For 11 point defects in crystals that contain phosphorus, the distance to the site's neighbours, substitution energy and change in volume per atom given below were obtained from MACE-MPA-0 calculations carried out in MACE.

| crystal | crystal structure | defect | mean distance to neighbours (Å) | substitution energy (eV) | change in volume (%) |
|---|---|---|---|---|---|
| AlGa3P2N2 | Cm | O-doped, cell of 32 atoms | 2.1261 | -2.5 | 0.222 |
| AlInP2 | R3m | S-doped, cell of 28 atoms | 2.5773 | -0.4 | 0.168 |
| CdSiP2 | I-42d | N-doped, cell of 32 atoms | 2.1263 | 0.0 | -3.533 |
| CdGeP2 | I-42d | Co-doped, cell of 32 atoms | 2.1745 | 0.3 | -2.030 |
| GaP | zinc blende | Te-doped, cell of 32 atoms | 2.6724 | 0.4 | 2.207 |
| TaNbP2 | C2 | Mo-doped, cell of 36 atoms | 2.4871 | 0.6 | -0.627 |
| Al3In2AsP4 | R3m | Ge-doped, cell of 40 atoms | 2.4261 | 0.9 | -0.972 |
| In2SbP | R3m | Ge-doped, cell of 28 atoms | 2.7090 | 1.0 | -0.197 |
| Al6SbAs4P | Cm | Ge-doped, cell of 24 atoms | 2.5452 | 1.0 | -0.293 |
| BaIr2P2 | I4/mmm | Rb-doped, cell of 25 atoms | 3.6938 | 1.2 | 1.151 |
| GaAlP2 | P3m1 | C-doped, cell of 36 atoms | 2.0173 | 1.7 | -2.524 |

A larger change in volume per atom is, for most entries, accompanied by a larger distance to the site's neighbours. This does not apply to every pair. O-doped AlGa3P2N2 has a larger change in volume per atom than Mo-doped TaNbP2 (0.222 % and -0.627 %) and nevertheless a smaller distance to the site's neighbours (2.1261 Å and 2.4871 Å). With 3.6938 Å, Rb-doped BaIr2P2 has the largest distance to the site's neighbours of all entries, whereas the distance to the site's neighbours of C-doped GaAlP2, 2.0173 Å, is the smallest.

Only neutral defects are treated, and their energies assume that atoms are exchanged with the pure elements.